I calculated the density of states near the Fermi level and work function for 10 films that contain oxygen with r2SCAN, using VASP 6.6.1, and put the results in the table below. Structural relaxation was done separately, with LDA, before any of these values were calculated.

| crystal | crystal structure | film | DOS within 0.2 eV of the Fermi level (states/eV per atom) | work function (eV) |
|---|---|---|---|---|
| Ba2IrO4(001) | I4/mmm | 19.6 Å | 0.47 | 2.1 |
| TiO(010) | C2/m | 8.2 Å | 0.35 | 2.7 |
| BaSrIrO4(001) | – | 13 Å, Sr at the surface | 0.52 | 2.9 |
| Ti3O5(001) | Cmcm | 14.6 Å | 0.45 | 3.0 |
| MoO2(001) | P4_2/mnm | 4.0 Å | 0.24 | 3.2 |
| TiWO4(100) | I-4m2 | 3.9 Å | 0.46 | 3.8 |
| BaIrPbO4(001) | – | 13 Å, Pb at the surface | 0.53 | 4.0 |
| CoPdO2(11-20) | R-3m | 4.2 Å | 0.58 | 4.6 |
| Mo2P2O(0001) | R-3m | 12.4 Å | 0.76 | 4.8 |
| VO2(100) | – | 11 Å, O at the surface | 0.62 | 5.8 |

Going up in density of states near the Fermi level, the work function mostly goes up as well: a higher density of states near the Fermi level tends to come with a larger work function. A case that breaks the pattern is Ba2IrO4(001). Its density of states near the Fermi level is higher than that of MoO2(001) (0.47 states/eV per atom vs. 0.24 states/eV per atom), and still its work function is smaller, 2.1 eV against 3.2 eV for MoO2(001). A further case is BaSrIrO4(001) versus TiWO4(100): with 0.52 states/eV per atom against 0.46 states/eV per atom, BaSrIrO4(001) has a higher density of states near the Fermi level, but with 2.9 eV against 3.8 eV, its work function is smaller. Mo2P2O(0001) has the highest density of states near the Fermi level in the table (0.76 states/eV per atom), and MoO2(001) has the lowest density of states near the Fermi level (0.24 states/eV per atom).